Here we look at 12 crystals that contain yttrium. Their volume per atom, elastic constant C12 and Young's modulus, as listed below, are results of calculations with PET-OMat-S, performed in UPET 0.3.1. We should point out that the mean atomic mass is simply obtained from the formula and was not calculated.

```
crystal   structure  volume per atom (Å³)  C12 (GPa)  Young's modulus (GPa)  mean atomic mass (u)
YSc4InN6       P4mm                12.385         65                    289                    39
YIn7N8       P4/mmm                13.326         57                    233                    63
YIn3C3     P6_3/mmc                16.642         78                    169                    67
YAlGa2N4      P-42m                13.020        120                    155                    39
YNi2P2C      I4/mmm                13.475        125                    152                    47
RbYMo2O6     P4/mmm                13.229        158                    145                    46
YZnSi         P-62m                19.290         72                     92                    61
YTi2Si2       P-3m1                20.860         72                     78                    48
YCrGe3     P6_3/mmc                18.247        134                     42                    72
YH3       ReO3 type                19.301          4                     40                    23
YBr3      ReO3 type                43.545          6                     36                    82
SrY2Si2        P4mm                36.743          6                     21                    64
```

In most cases, a crystal whose volume per atom is larger has a Young's modulus that is lower. The trend does not hold for YIn3C3 and RbYMo2O6. Although the volume per atom of YIn3C3 is larger (16.642 Å³ compared with 13.229 Å³), its Young's modulus of 169 GPa is higher than the 145 GPa of RbYMo2O6. Among these crystals, the Young's modulus is highest for YSc4InN6 and lowest for SrY2Si2, with values of 289 GPa and 21 GPa respectively.